## Surface energy, mean nearest-neighbour distance, work function and density of states near the Fermi level of films that contain nitrogen

For each of 12 films that contain nitrogen, the table shows the surface energy, mean nearest-neighbour distance, work function and density of states near the Fermi level. These figures were computed with PBEsol, using VASP 6.6.1.

<table>
<tr><th>crystal</th><th>crystal structure</th><th>film</th><th>surface energy (J/m²)</th><th>mean nearest-neighbour distance (Å)</th><th>work function (eV)</th><th>DOS within 0.2 eV of the Fermi level (states/eV per atom)</th></tr>
<tr><td>TaMoN2(11-20)</td><td>P3m1</td><td>4.6 Å</td><td>1.46</td><td>1.9857</td><td>3.587</td><td>0.40</td></tr>
<tr><td>NbN(11-20)</td><td>WC type</td><td>10.3 Å</td><td>3.21</td><td>2.1524</td><td>4.130</td><td>0.47</td></tr>
<tr><td>ZrHf2TiN4(010)</td><td>C2/m</td><td>7.9 Å</td><td>3.00</td><td>2.1020</td><td>3.317</td><td>0.56</td></tr>
<tr><td>Ta2NbN3(010)</td><td>Amm2</td><td>5.9 Å</td><td>3.31</td><td>2.1032</td><td>4.301</td><td>0.57</td></tr>
<tr><td>Hf4CN(100)</td><td>Cmmm</td><td>11.3 Å</td><td>2.61</td><td>2.2139</td><td>3.624</td><td>0.65</td></tr>
<tr><td>TiMoN2(11-20)</td><td>P-6m2</td><td>7.1 Å</td><td>2.94</td><td>2.0553</td><td>4.082</td><td>0.66</td></tr>
<tr><td>NbVCN(11-20)</td><td>P3m1</td><td>7.2 Å</td><td>2.91</td><td>2.0093</td><td>3.982</td><td>0.81</td></tr>
<tr><td>ZrHf3CN(010)</td><td>Amm2</td><td>7.5 Å</td><td>2.31</td><td>2.2087</td><td>3.479</td><td>0.82</td></tr>
<tr><td>WMoN(100)</td><td>I-4m2</td><td>4.2 Å</td><td>2.23</td><td>2.0818</td><td>4.156</td><td>0.86</td></tr>
<tr><td>TaWN2(100)</td><td>Imm2</td><td>4.3 Å</td><td>2.94</td><td>2.0906</td><td>4.127</td><td>0.91</td></tr>
<tr><td>Ti2N(100)</td><td>rutile</td><td>9.8 Å</td><td>3.09</td><td>2.0350</td><td>3.357</td><td>1.05</td></tr>
<tr><td>Zr2N(100)</td><td>rutile</td><td>5.4 Å</td><td>2.48</td><td>2.1857</td><td>3.462</td><td>1.30</td></tr>
</table>

The density of states near the Fermi level and the work function show no clear relation in this table.